**Films that contain niobium: mean nearest-neighbour distance, work function and density of states near the Fermi level**

For this exercise I calculated the mean nearest-neighbour distance, work function and density of states near the Fermi level of 11 films that contain niobium with PBEsol, running Quantum ESPRESSO 7.5, and collected the results in the table below.

| crystal | crystal structure | film | mean nearest-neighbour distance (Å) | work function (eV) | DOS within 0.2 eV of the Fermi level (states/eV per atom) |
|---|---|---|---|---|---|
| Zr2NbCN2(010) | Imm2 | 9.1 Å | 2.17 | 2.8 | 0.4 |
| HfTiNbN3(110) | I4mm | 4.4 Å | 2.11 | 3.0 | 0.5 |
| HfTiNbC3(110) | I4mm | 4.5 Å | 2.14 | 3.4 | 0.3 |
| ScNbC2(11-20) | R-3m | 9.5 Å | 2.12 | 3.5 | 0.3 |
| Nb4C3(11-20) | R3m | 4.7 Å | 2.06 | 3.8 | 0.7 |
| Nb2W4Mo3(001) | – | 14 Å, Nb at the surface | 2.71 | 4.0 | 0.9 |
| NbSiC2(11-20) | R3m | 9.6 Å | 1.91 | 4.0 | 0.3 |
| NbGeSb(100) | P4/nmm | 3.7 Å | 2.65 | 4.3 | 1.0 |
| NbWO4(010) | Cmmm | 10.5 Å | 1.96 | 4.6 | 0.5 |
| TiNb(0001) | – | 9 Å, Nb at the surface | 2.88 | 4.9 | 1.8 |
| NbMnP2(10-10) | P-3m1 | 8.5 Å | 2.35 | 5.0 | 0.7 |

On the whole, density of states near the Fermi level rises with mean nearest-neighbour distance in this table, though not in every case. There are exceptions, such as Zr2NbCN2(010) and Nb4C3(11-20): Zr2NbCN2(010) has the larger mean nearest-neighbour distance (2.17 Å against 2.06 Å), yet its density of states near the Fermi level is lower (0.4 states/eV per atom against 0.7 states/eV per atom). HfTiNbC3(110) and NbWO4(010) likewise go against the trend. I get 2.14 Å and 1.96 Å for the mean nearest-neighbour distance of HfTiNbC3(110) and NbWO4(010), so HfTiNbC3(110) has the larger mean nearest-neighbour distance. Its density of states near the Fermi level, however, is lower: 0.3 states/eV per atom for HfTiNbC3(110) and 0.5 states/eV per atom for NbWO4(010). Averaged over the 5 crystals that contain carbon, the density of states near the Fermi level is 0.4 states/eV per atom, against 0.9 states/eV per atom for the rest.